**A comparison of band gap and mean nearest-neighbour distance in crystals that contain lithium**

The table below lists the band gap and mean nearest-neighbour distance of 7 crystals that contain lithium, calculated with r2SCAN in GPAW.

\begin{tabular}{lrrr}
\hline
crystal & structure & band gap (eV) & mean nearest-neighbour distance (Å) \\
\hline
LiCuCl2 & R-3m & 2.40 & 2.55 \\
LiInSi & half-Heusler & 0.41 & 2.70 \\
Li2CdPb & P-6m2 & 0.00 & 2.70 \\
NaLi2Sb & P6\_3mc & 1.21 & 2.87 \\
LiIn2Ge & F-43m & 0.00 & 3.05 \\
Li2LaCd & Heusler & 0.00 & 3.12 \\
Na5Li3 & Im-3m & 0.00 & 3.45 \\
\hline
\end{tabular}

Na5Li3 shows the largest mean nearest-neighbour distance in the set, 3.45 Å, while the smallest mean nearest-neighbour distance, 2.55 Å, is found for LiCuCl2. For most pairs of crystals in the table, the one with the larger mean nearest-neighbour distance has the smaller band gap. One departure from the trend concerns NaLi2Sb and Li2CdPb. With 2.87 Å against 2.70 Å, NaLi2Sb has the larger mean nearest-neighbour distance, but its band gap (1.21 eV) is larger than that of Li2CdPb (0.00 eV).